Band gap and ionisation energy in a set of sheets that contain oxygen

Listed here are 14 sheets that contain oxygen together with their band gap and ionisation energy, each value having been calculated at the r2SCAN level in VASP 6.6.1. All calculations start from geometries that had been relaxed with PBE+D3(BJ).

| crystal | form | band gap (eV) | ionisation energy (eV) |
|---|---|---|---|
| AlClO | 3 layers | 6.7 | 8.243 |
| ZrP2H2O6 | single layer | 4.9 | 6.872 |
| Mg2H2O3 | 3 layers | 3.5 | 4.022 |
| CdMoTeO6 | 2 layers | 3.4 | 8.389 |
| PbO | 2 layers | 2.8 | 4.910 |
| TeO2 | 2 layers | 2.7 | 6.128 |
| TaVO5 | 2 layers | 2.1 | 8.943 |
| PtO2 | 5 layers | 1.6 | 7.311 |
| NiO2 | 4 layers | 1.3 | 8.593 |
| WMoO4 | single layer | 1.2 | 6.883 |
| SnO | 2 layers | 1.2 | 4.700 |
| WO2 | 4 layers | 1.2 | 6.462 |
| LaBiS2O | 2 layers | 0.8 | 5.294 |
| VClO | 2 layers | 0.1 | 5.577 |

The band gap ranges from 0.1 eV for VClO to 6.7 eV for AlClO. In these data the ionisation energy shows no consistent dependence on the band gap.